## The density of states near the Fermi level and Fermi velocity of elemental crystals from calculation

The table lists the calculated density of states near the Fermi level and Fermi velocity of 12 elemental crystals, obtained with LDA (VWN) in FLEUR. All crystal structures were relaxed beforehand with PBEsol.

```
crystal  structure  DOS within 0.2 eV of the Fermi level (states/eV per atom)  mean Fermi velocity (×10⁵ m/s)
Er             fcc                                                      15.29                           0.347
Pt        P6_3/mmc                                                       1.75                           3.381
Pt            R-3m                                                       1.82                           3.556
Rh             fcc                                                       1.26                           6.254
Ru             fcc                                                       1.04                           6.985
Ga            Cmce                                                       0.22                           7.763
Li             fcc                                                       0.51                           7.789
Cu        P6_3/mmc                                                       0.31                           9.815
Pb             hcp                                                       0.55                          10.405
Cd             hcp                                                       0.23                          13.164
Al        I4_1/amd                                                       0.50                          13.713
Bi           Pm-3m                                                       0.55                          16.916
```

As a tendency, a lower density of states near the Fermi level is found together with a higher Fermi velocity. Compared with Ga, Bi has the higher Fermi velocity (16.916 ×10⁵ m/s against 7.763 ×10⁵ m/s), yet its density of states near the Fermi level is higher, at 0.55 states/eV per atom against 0.22 states/eV per atom. The Fermi velocity ranges from 0.347 ×10⁵ m/s for Er to 16.916 ×10⁵ m/s for Bi.